### The product of resistivity and mean free path and Drude plasma energy of crystals that contain titanium

The following table holds results for 16 crystals that contain titanium, namely their product of resistivity and mean free path and Drude plasma energy. These were computed with r2SCAN in the unnamed plane-wave code. The calculations start from structures that were relaxed earlier with PBEsol. The mean atomic mass follows from the formula of each crystal, so it is known before any calculation is run.

```
crystal	structure	resistivity × mean free path (×10⁻¹⁶ Ω m²)	Drude plasma energy (eV)	mean atomic mass (u)
TiMo	CsCl type	3.64	8.74	71.9
Ti2VCN2	I4mm	8.04	5.60	31.1
TiTa2Ru3	P-3m1	8.19	5.03	118.8
TiAl	CsCl type	8.99	4.47	37.4
Ti2CuRu	P4mm	10.22	4.10	65.1
TiAlRhIr	P4mm	10.60	4.37	92.5
TiH2	fluorite	10.72	3.00	16.6
TiAl2Ru3	P-3m1	10.85	4.68	67.5
TiAlCuRh	P4mm	11.15	4.40	60.3
TiSi2	Fddd	12.09	5.37	34.7
TiAs	NiAs type	13.09	3.57	61.4
HfTiN2	R3m	13.21	4.55	63.6
TiMoC	R3m	13.88	3.37	51.9
TiCoCu2	P4mm	15.17	3.57	58.5
TiMoN	I-4m2	18.37	3.00	52.6
TiMoGe	R3m	23.61	2.18	72.1
```

The two ends of the product of resistivity and mean free path column are TiMoGe, whose value of 23.61 ×10⁻¹⁶ Ω m² is the largest, and TiMo, whose value of 3.64 ×10⁻¹⁶ Ω m² is the smallest. In this table, a larger product of resistivity and mean free path mostly goes along with a lower Drude plasma energy. One exception is TiSi2 compared with Ti2CuRu: its product of resistivity and mean free path is larger, 12.09 ×10⁻¹⁶ Ω m² against 10.22 ×10⁻¹⁶ Ω m², but its Drude plasma energy of 5.37 eV is higher than the 4.10 eV of Ti2CuRu. HfTiN2 and TiH2 also depart from the tendency: the product of resistivity and mean free path is larger for HfTiN2 (13.21 ×10⁻¹⁶ Ω m²) than for TiH2 (10.72 ×10⁻¹⁶ Ω m²), whereas the Drude plasma energy is higher for HfTiN2 (4.55 eV) than for TiH2 (3.00 eV).